Here we look at 10 point defects in crystals that contain magnesium. For each one, the table gives the density of states near the Fermi level, substitution energy and change in volume per atom, calculated with PBEsol using the unnamed plane-wave code.

| crystal | crystal structure | defect | DOS within 0.4 eV of the Fermi level (states/eV per atom) | substitution energy (eV) | change in volume (%) |
|---|---|---|---|---|---|
| MgGa3Ni4 | R-3m | Si-doped, cell of 32 atoms | 0.5 | -0.386 | -0.343 |
| Mg6GaSb | Pmm2 | Bi-doped, cell of 32 atoms | 0.4 | 0.211 | 0.932 |
| Li7Mg | P-6m2 | Ag-doped, cell of 48 atoms | 0.4 | -0.255 | -1.976 |
| La2MgZn3Al4 | P-4m2 | Ga-doped, cell of 30 atoms | 0.3 | -0.108 | -0.104 |
| Mg2VO4 | spinel | Fe-doped, cell of 28 atoms | 0.3 | 2.371 | 0.366 |
| Mg4Ag3Au | Im-3m | Sn-doped, cell of 32 atoms | 0.3 | 0.421 | 1.000 |
| MgCu2O3 | Pmmn | N-doped, cell of 48 atoms | 0.3 | 3.529 | -0.218 |
| MgPt5P | P4/mmm | Cl-doped, cell of 28 atoms | 0.4 | 4.579 | 1.234 |
| YMgAg | P-62m | Cu-doped, cell of 27 atoms | 0.9 | 0.346 | -0.947 |
| LiMg6MnO8 | P4/mmm | Cl-doped, cell of 32 atoms | 0.1 | 4.771 | 5.901 |

The change in volume per atom spans a range from -1.976 % for Ag-doped Li7Mg up to 5.901 % for Cl-doped LiMg6MnO8. These are the smallest and largest values in the table. As a rule, crystals with a higher substitution energy also have a larger change in volume per atom, though the rule does not hold in every case. N-doped MgCu2O3 does not follow this pattern. Its substitution energy of 3.529 eV is higher than the 0.211 eV of Bi-doped Mg6GaSb, yet its change in volume per atom, -0.218 %, is smaller than that of Bi-doped Mg6GaSb (0.932 %). We can split the table into two groups. The 3 crystals that contain oxygen have an average change in volume per atom of 2.016 %, and the other crystals average -0.029 %.

The defects here are neutral, and their energies are given for atoms exchanged with the pure elements.